# Calculated Drude plasma energy, electron–phonon coupling constant and c-axis phonon-limited resistivity at 300 K for crystals of space group I4/mmm that contain platinum

Calculated Drude plasma energy, electron–phonon coupling constant and c-axis phonon-limited resistivity at 300 K for 8 crystals of space group I4/mmm that contain platinum are tabulated here. Method: PBEsol, program: unnamed code.

```
crystal  Drude plasma energy (eV)  electron–phonon coupling λ  c-axis phonon-limited resistivity at 300 K (μΩ cm)
CuPt3                         4.9                         0.5                                                  27
AgPt3                         5.3                         0.4                                                  23
AgPt2                         6.0                         0.4                                                  21
AuPt3                         5.9                         0.4                                                  14
CuPt2                         6.6                         0.4                                                  12
AuPt2                         6.3                         0.3                                                  11
PdPt2                         7.7                         0.4                                                   9
PtRh3                         9.0                         0.4                                                   6
```

PtRh3 has the highest Drude plasma energy (9.0 eV), CuPt3 the lowest (4.9 eV). Crystals with a higher c-axis phonon-limited resistivity at 300 K mostly have a lower Drude plasma energy. Not every pair follows this. For AgPt2 the c-axis phonon-limited resistivity at 300 K is 21 μΩ cm, for AuPt3 it is 14 μΩ cm, yet the Drude plasma energy of AgPt2, at 6.0 eV, is higher than the 5.9 eV of AuPt3.